The table below lists the Fermi velocity and density of states near the Fermi level of 9 crystals of space group F-43m, calculated with r2SCAN+rVV10 in VASP. Relaxation of the crystal structures had been carried out with PBEsol beforehand. These results say nothing about whether each crystal can be made. Several of the candidates exist only on paper.

| crystal | mean Fermi velocity (×10⁵ m/s) | DOS within 0.2 eV of the Fermi level (states/eV per atom) |
|---|---|---|
| GaCu2Ag | 12.7 | 0.26 |
| MnAgPtGe | 7.1 | 0.31 |
| MnAgPtSn | 7.5 | 0.32 |
| MnAgPtPb | 7.6 | 0.33 |
| MnAlAgPt | 8.6 | 0.35 |
| CoNiCuSn | 4.7 | 0.65 |
| LiPdRhBi | 4.6 | 0.67 |
| LaCdCuAu | 4.7 | 0.85 |
| LiPtRhBi | 3.0 | 0.88 |

Where density of states near the Fermi level is higher, Fermi velocity is usually lower. Compare MnAlAgPt with MnAgPtGe. The density of states near the Fermi level of MnAlAgPt is higher (0.35 states/eV per atom against 0.31 states/eV per atom), yet its Fermi velocity (8.6 ×10⁵ m/s) is higher than that of MnAgPtGe (7.1 ×10⁵ m/s).